Table of maximum shift of a host atom and outward shift of the neighbours for point defects in crystals that contain nickel

Below are PET-OMat-S values of maximum shift of a host atom and outward shift of the neighbours for 9 point defects in crystals that contain nickel, all calculated with UPET.

| crystal | crystal structure | defect | max. shift of a host atom (Å) | mean outward shift of neighbours (Å) |
|---|---|---|---|---|
| VNi3 | I4/mmm | Ni-on-V antisite, cell of 36 atoms | 0.0 | 0.004 |
| NiRuGe4 | R-3m | Ru vacancy, cell of 23 atoms | 0.1 | -0.073 |
| AlCoNiCu | I-4m2 | Co-on-Al antisite, cell of 32 atoms | 0.1 | -0.030 |
| Al2CoNi | Pmma | Co-on-Ni antisite, cell of 32 atoms | 0.0 | -0.009 |
| Al8NiCuMo2 | P4/mmm | Mo vacancy (next to 8 Al and 2 Ni), cell of 23 atoms | 0.1 | -0.061 |
| TaNiSi | half-Heusler | Ta vacancy, cell of 23 atoms | 0.1 | 0.055 |
| LuAlNiRe | F-43m | Al vacancy, cell of 31 atoms | 0.1 | 0.104 |
| CoNiSi2 | P2_1 | Ni-on-Co antisite, cell of 32 atoms | 0.0 | 0.007 |
| Fe7Ni | Cmmm | Fe-on-Ni antisite, cell of 32 atoms | 0.0 | -0.011 |

Values of outward shift of the neighbours range from -0.073 Å for the Ru vacancy in NiRuGe4 to 0.104 Å for the Al vacancy in LuAlNiRe. No clear trend connects outward shift of the neighbours with maximum shift of a host atom in this set.